The formation energy, mean nearest-neighbour distance and density listed here for 11 crystals that contain ruthenium are calculated values. We obtained them with MACE-MPA-0 in MACE 0.3.16. The mean atomic mass is included for reference. It follows from the formula and involves no calculation of the crystal.

| crystal | structure | formation energy (eV/atom) | mean nearest-neighbour distance (Å) | density (g/cm³) | mean atomic mass (u) |
|---|---|---|---|---|---|
| Ba2TiRuO6 | Pmm2 | -2.548 | 2.1498 | 6.4 | 51.96 |
| K2NbRuO6 | Fm-3m | -1.961 | 2.1496 | 4.8 | 36.82 |
| EuPdRuAs2 | P4/nmm | -0.740 | 2.6732 | 8.8 | 101.86 |
| NdRu3Si2 | P6/mmm | -0.645 | 2.5663 | 8.3 | 83.94 |
| TiAlRu | I4mm | -0.638 | 2.6133 | 6.6 | 58.64 |
| Al2NiCuRu2 | P4mm | -0.336 | 2.5450 | 8.1 | 63.06 |
| Ru2B3 | P6_3/mmc | -0.295 | 2.0473 | 8.4 | 46.91 |
| TiTa3Ru2 | P4/mmm | -0.294 | 2.7624 | 13.4 | 132.14 |
| Ta5Nb2Ru7 | P4/mmm | -0.292 | 2.7273 | 13.2 | 128.43 |
| NiRuGe2 | P2_1 | -0.266 | 2.4350 | 9.3 | 76.26 |
| Al5Ru | Amm2 | -0.225 | 2.6580 | 4.3 | 39.33 |

The largest mean nearest-neighbour distance here is that of TiTa3Ru2, 2.7624 Å, and the smallest is that of Ru2B3, 2.0473 Å. Across the table, a larger mean nearest-neighbour distance tends to go with a higher mean atomic mass. Al5Ru and NiRuGe2 go against this tendency. Al5Ru has the larger mean nearest-neighbour distance of the two (2.6580 Å against 2.4350 Å), yet its mean atomic mass (39.33 u) is lower than that of NiRuGe2 (76.26 u). EuPdRuAs2 (2.6732 Å) and Al5Ru (2.6580 Å) are close in mean nearest-neighbour distance, but their mean atomic masses differ clearly, at 101.86 u and 39.33 u.